### Poisson's ratio, Young's modulus and volume per atom of crystals that contain palladium

Calculations with optB88-vdW in CP2K 2026.2 give the Poisson's ratio, Young's modulus and volume per atom of 7 crystals that contain palladium, collected in the table below. The mean atomic mass is not a result of the calculations. It follows directly from the chemical formula.

```
crystal     structure  Poisson's ratio  mean atomic mass (u)  Young's modulus (GPa)  volume per atom (Å³)
ScPd3      Cu3Au type            0.320                 91.05                 165.81                16.047
Hf2Pd          I4/mmm            0.320                154.47                 150.52                19.474
TiPdSn   half-Heusler            0.330                 91.00                 116.53                20.273
HfPdSn   half-Heusler            0.302                134.54                 142.48                21.707
ZrPdSn   half-Heusler            0.301                105.45                 136.99                22.119
PdTe        NiAs type            0.397                117.01                  57.04                22.893
PdTe      zinc blende            0.489                117.01                   4.38                28.621
```

By and large, the higher the Young's modulus, the smaller the volume per atom. HfPdSn and TiPdSn go against this tendency. HfPdSn has the higher Young's modulus (142.48 GPa against 116.53 GPa), yet its volume per atom is larger than that of TiPdSn: 21.707 Å³ compared with 20.273 Å³. Consider TiPdSn 116.53 GPa, ZrPdSn 136.99 GPa, HfPdSn 142.48 GPa. Each step replaces one element by the one below it in the periodic table, and each step raises the Young's modulus.